**Tabulated mean nearest-neighbour distance and surface energy for films with (010) faces that contain ruthenium**

For 6 films with (010) faces that contain ruthenium, the mean nearest-neighbour distance and surface energy were calculated with SevenNet-0 in SevenNet, and the results are collected in the following table.

| crystal | crystal structure | film | mean nearest-neighbour distance (Å) | surface energy (J/m²) |
|---|---|---|---|---|
| PtRu5(010) | Pmmn | 19.3 Å | 2.514 | 2.82 |
| Al6CoNiRu4(010) | Cmmm | 6.2 Å | 2.454 | 2.15 |
| Ru2AsP(010) | Pmn2_1 | 5.6 Å | 2.376 | 1.22 |
| NiRuSi2(010) | Pmn2_1 | 5.5 Å | 2.349 | 1.88 |
| IrRuO4(010) | Cmmm | 6.3 Å | 1.927 | 0.95 |
| TiRuO4(010) | Cmmm | 10.0 Å | 1.918 | 0.66 |

In general, a larger mean nearest-neighbour distance is accompanied by a higher surface energy, although the relation is not strict. An exception is provided by Ru2AsP(010) and NiRuSi2(010). The mean nearest-neighbour distance is larger for Ru2AsP(010), at 2.376 Å compared with 2.349 Å, yet the surface energy of Ru2AsP(010) is lower, at 1.22 J/m² compared with 1.88 J/m².